The table below lists formation energy, volume per atom and density for 9 crystals that contain indium, all calculated with rVV10 in VASP.

| crystal | structure | formation energy (eV/atom) | volume per atom (Å³) | density (g/cm³) |
|---|---|---|---|---|
| InB2N3 | P-6m2 | 0.080 | 11.77 | 4.196 |
| AlIn6As2P5 | R3m | −0.237 | 26.79 | 4.518 |
| InCuS | Pma2 | −0.195 | 24.55 | 4.744 |
| InCuSe | Pma2 | −0.076 | 24.76 | 5.753 |
| InCuO | Pma2 | −0.602 | 18.36 | 5.860 |
| InSbTe2Se | R3m | −0.240 | 31.53 | 6.011 |
| GaInTe2Se | R3m | −0.231 | 28.48 | 6.048 |
| InBiSe3 | R3m | −0.419 | 28.35 | 6.568 |
| InAuS | Pma2 | −0.150 | 27.65 | 6.882 |

On the whole, crystals with a higher density also have a larger volume per atom, though not every pair follows this. Not every pair follows it. For InCuO the density is 5.860 g/cm³ and for AlIn6As2P5 it is 4.518 g/cm³, but the volume per atom of InCuO (18.36 Å³) is smaller than that of AlIn6As2P5 (26.79 Å³).

Mean atomic mass divided by volume per atom gives the density. In u and Å³, a factor of 1.6605 converts this to g/cm³. Where only one element changes down a group, the density goes up at some steps and down at others: InCuO 5.860 g/cm³, InCuS 4.744 g/cm³, InCuSe 5.753 g/cm³.